For 10 crystals that contain lanthanum, the table gives the density and mean nearest-neighbour distance. These are calculated values, obtained with r2SCAN+D3(BJ) in VASP 6.6.1.

| crystal | density (g/cm³) | mean nearest-neighbour distance (Å) |
|---|---|---|
| LaAlS3 (cubic perovskite) | 4.4 | 2.510 |
| LaI3 (R-3) | 4.5 | 3.172 |
| LaIO (P4/nmm) | 5.9 | 2.753 |
| LaI2 (I4/mmm) | 6.0 | 3.365 |
| LaAlO3 (cubic perovskite) | 6.6 | 2.042 |
| LaAl2BiO6 (P4_2/mcm) | 7.8 | 2.012 |
| LaCd4 (I4/mmm) | 7.8 | 2.922 |
| La3Pb (Cu3Au type) | 8.1 | 3.563 |
| CsLaPb2O6 (P4/mmm) | 8.4 | 2.299 |
| LaPb3 (Cu3Au type) | 10.7 | 3.470 |

The density is highest for LaPb3, at 10.7 g/cm³, and lowest for LaAlS3, at 4.4 g/cm³. Knowing the density of a crystal in this table tells us little about its mean nearest-neighbour distance. Averaged over the 3 crystals that contain lead, the density is 9.1 g/cm³, compared with 6.1 g/cm³ for the remaining crystals.